### Computed density of states near the Fermi level and net spin moment per atom for films that contain manganese

Below are 6 films that contain manganese. The density of states near the Fermi level and net spin moment per atom shown for them are WC results from FLEUR. Before these calculations, the crystal structures had been relaxed. The method for that was PBE.

| crystal | crystal structure | film | DOS within 0.2 eV of the Fermi level (states/eV per atom) | net moment per atom (μB) |
|---|---|---|---|---|
| MnO(001) | rock salt | 13.3 Å | 0.4 | 2.41 |
| MnFeNi(110) | – | 8 Å, Fe at the surface | 1.2 | 2.33 |
| MnZn(110) | CsCl type | 4.2 Å | 1.5 | 1.77 |
| MnNi2(110) | – | 8 Å, Ni at the surface | 1.2 | 1.57 |
| MnPt3(111) | Cu3Au type | 6.8 Å | 1.1 | 1.14 |
| MnAl2Cu(110) | P4/mmm | 8.0 Å | 0.6 | 0.67 |

In the table, MnO(001) has the largest net spin moment per atom. That value is 2.41 μB. At the other end sits MnAl2Cu(110), with 0.67 μB. The net spin moment per atom and the density of states near the Fermi level do not track each other here. Knowing one tells you little about the other.